Results for crystals that contain carbon: effective hole mass and band gap

We calculated the effective hole mass and band gap of 10 crystals that contain carbon. The calculations used PBEsol and were run in VASP.

```
crystal	hole mass (mₑ)	band gap (eV)
Ca5Mg3C16 (Fmmm)	1.845	1.7
GaInC3N6 (R3c)	1.921	2.0
Ca2HgC3N6 (C2/m)	0.874	1.6
SrP2C (R-3m)	0.225	0.8
Si3GePb2C6 (P31m)	0.428	1.2
Si3Sn2C (P321)	0.385	0.5
Si4PbC5 (Cm)	0.613	0.8
KLaSiCO6 (Pmn2_1)	1.843	3.7
AlInC3N6 (R3c)	1.564	2.4
Na6Mn2AsPC2O14 (Pm)	3.083	1.4
```

The band gap and the effective hole mass tend to rise together. A larger band gap usually comes with a larger effective hole mass. AlInC3N6 and Na6Mn2AsPC2O14 break the tendency. With 2.4 eV, AlInC3N6 has a larger band gap than Na6Mn2AsPC2O14, which has 1.4 eV. Yet the effective hole mass of AlInC3N6, 1.564 mₑ, is smaller than that of Na6Mn2AsPC2O14, 3.083 mₑ. KLaSiCO6 and GaInC3N6 also break the trend. KLaSiCO6 has the larger band gap (3.7 eV against 2.0 eV), but its effective hole mass is smaller (1.843 mₑ against 1.921 mₑ).